## Calculated maximum shift of a host atom, defect formation energy and gap between filled and empty levels of point defects in crystals that contain oxygen

This table holds calculated maximum shift of a host atom, defect formation energy and gap between filled and empty levels for 9 point defects in crystals that contain oxygen. The calculations used LDA as implemented in Quantum ESPRESSO.

| crystal | crystal structure | defect | max. shift of a host atom (Å) | defect formation energy (eV) | gap between filled and empty levels (eV) |
|---|---|---|---|---|---|
| AgTcO4 | I4_1/a | Ag-on-Tc antisite, cell of 24 atoms | 0.59 | 10.00 | 0.000 |
| La2Si3O9 | P6_3/m | La vacancy, cell of 27 atoms | 0.57 | 15.78 | 0.000 |
| LiGaO2 | R-3m | H interstitial, cell of 29 atoms | 0.29 | 3.04 | 0.000 |
| Mg3Zn5O8 | Amm2 | O vacancy (site 5 of 5), cell of 31 atoms | 0.26 | 4.69 | 1.925 |
| Ta2O5 | Pbam | O vacancy (site 1 of 3), cell of 27 atoms | 0.26 | 2.15 | 0.166 |
| Si3GeO8 | C2 | Ge-on-Si antisite (site 1 of 2), cell of 24 atoms | 0.15 | 3.82 | 4.482 |
| NaLiNb2O6 | R3 | Na-on-Li antisite, cell of 40 atoms | 0.10 | 0.35 | 4.035 |
| K3TaSb2O9 | P-3m1 | O vacancy (next to 2 Sb), cell of 29 atoms | 0.10 | 3.48 | 0.025 |
| Na3ClO | Pm-3m | O vacancy, cell of 34 atoms | 0.06 | 5.30 | 1.189 |

Where the maximum shift of a host atom is larger, the gap between filled and empty levels is usually smaller. The O vacancy in Mg3Zn5O8 runs against this: its maximum shift of a host atom is larger than that of the O vacancy in K3TaSb2O9 (0.26 Å against 0.10 Å), yet its gap between filled and empty levels is larger (1.925 eV against 0.025 eV). The largest maximum shift of a host atom belongs to the Ag-on-Tc antisite in AgTcO4, at 0.59 Å. The smallest maximum shift of a host atom belongs to the O vacancy in Na3ClO, at 0.06 Å.

Neutral defects only. The reference for exchanged atoms is the pure elements.